The net spin moments per atom of 15 crystals of two elements were calculated with HSEsol, using the unnamed code, and are given in the table. All structures had been relaxed with PBEsol before these calculations. The mean atomic mass column comes from the formula, not from the calculations.

| crystal | structure | mean atomic mass (u) | net moment per atom (μB) |
|---|---|---|---|
| Gd2O3 | Ia-3 | 72 | 2.800 |
| Gd2O3 | P-4m2 | 72 | 2.800 |
| FeO | rock salt | 36 | 2.000 |
| HoN | rock salt | 89 | 2.000 |
| Mn3O4 | I4_1/amd | 33 | 1.857 |
| Co4N | Pm-3m | 50 | 1.395 |
| FePb | P2_13 | 132 | 1.341 |
| Fe3O4 | Fd-3m | 33 | 1.286 |
| NiO | rock salt | 37 | 1.000 |
| Fe3N4 | Fd-3m | 32 | 0.558 |
| Ni4N | Pm-3m | 50 | 0.486 |
| VO2 | rutile | 28 | 0.333 |
| Cu2Br3 | R-3c | 73 | 0.200 |
| TbBi | rock salt | 184 | 0.000 |
| DyBi | rock salt | 186 | 0.000 |

For the 7 crystals that contain oxygen, mean net spin moment per atom is 1.725 μB. For all others it is 0.748 μB. No clear relation between net spin moment per atom and mean atomic mass shows in this table.